# Density of states near the Fermi level, density and volume per atom of crystals of two elements: Calculated Values

This table covers 6 crystals of two elements. Their density of states near the Fermi level, density and volume per atom come from vdW-DF-cx calculations run in VASP. Unlike the other columns, the mean atomic mass follows directly from the formula.

| crystal | structure | DOS within 0.2 eV of the Fermi level (states/eV per atom) | mean atomic mass (u) | density (g/cm³) | volume per atom (Å³) |
|---|---|---|---|---|---|
| ZrN | rock salt | 0.33 | 52.62 | 7.3 | 11.9 |
| RhO2 | rutile | 0.62 | 44.97 | 7.2 | 10.3 |
| RhSe2 | rutile | 1.17 | 86.95 | 7.1 | 20.4 |
| NbSe2 | R3m | 0.91 | 83.62 | 6.5 | 21.5 |
| RhS2 | rutile | 1.21 | 55.68 | 5.3 | 17.4 |
| SiSn | R-3m | 0.27 | 73.40 | 4.5 | 27.0 |

SiSn has the largest volume per atom, 27.0 Å³, while RhO2 has the smallest, 10.3 Å³. Crystals with a higher density mostly have a smaller volume per atom.

ZrN and RhO2 run against this tendency: ZrN has the higher density (7.3 g/cm³ against 7.2 g/cm³), yet its volume per atom is larger, 11.9 Å³ against 10.3 Å³. The density follows from mean atomic mass over volume per atom. For mass in u and volume in Å³, the factor 1.6605 converts the result to g/cm³. With almost equal densities of 7.2 g/cm³ and 7.1 g/cm³, the crystals RhO2 and RhSe2 still differ in volume per atom, at 10.3 Å³ and 20.4 Å³. Replacing one element by the next heavier one in its group raises the volume per atom each time: RhO2 10.3 Å³, RhS2 17.4 Å³, RhSe2 20.4 Å³.